Listed here are the gap between filled and empty levels and maximum shift of a host atom of 10 sulfur vacancies in crystals that contain sulfur, as obtained from PBEsol calculations run in VASP 6.6.1.

| crystal | crystal structure | defect | gap between filled and empty levels (eV) | max. shift of a host atom (Å) |
|---|---|---|---|---|
| Mg5ZnS6 | Cmmm | S vacancy (site 2 of 4), cell of 23 atoms | 1.71 | 1.1 |
| ZnCd3Se2S2 | P3m1 | S vacancy (next to 1 Cd and 3 Zn), cell of 31 atoms | 0.95 | 0.9 |
| BaCSNCl | P2_1/m | S vacancy, cell of 29 atoms | 4.12 | 0.7 |
| ZnCu2SnSe2S2 | Fmm2 | S vacancy, cell of 31 atoms | 0.03 | 0.6 |
| Cd8SeS7 | Cmmm | S vacancy (site 3 of 3), cell of 31 atoms | 0.00 | 0.6 |
| YTlS2 | R-3m | S vacancy, cell of 27 atoms | 0.50 | 0.3 |
| Sn2SeS | R-3m | S vacancy, cell of 27 atoms | 0.00 | 0.2 |
| SnBiSbS4 | – | S vacancy (next to 3 Bi), sheet, cell of 27 atoms | 0.22 | 0.1 |
| Pb3SeS2 | P-3m1 | S vacancy, cell of 23 atoms | 0.00 | 0.1 |
| CdS | rock salt | S vacancy, cell of 31 atoms | 0.00 | 0.1 |

Crystals with a larger maximum shift of a host atom mostly have a larger gap between filled and empty levels as well. Compare the S vacancy in Cd8SeS7 with the S vacancy in SnBiSbS4. The maximum shift of a host atom of the S vacancy in Cd8SeS7 is larger (0.6 Å against 0.1 Å), while its gap between filled and empty levels is smaller (0.00 eV against 0.22 eV), contrary to the tendency. The 3 crystals that contain zinc have a mean maximum shift of a host atom of 0.9 Å. For the others, the mean is 0.3 Å.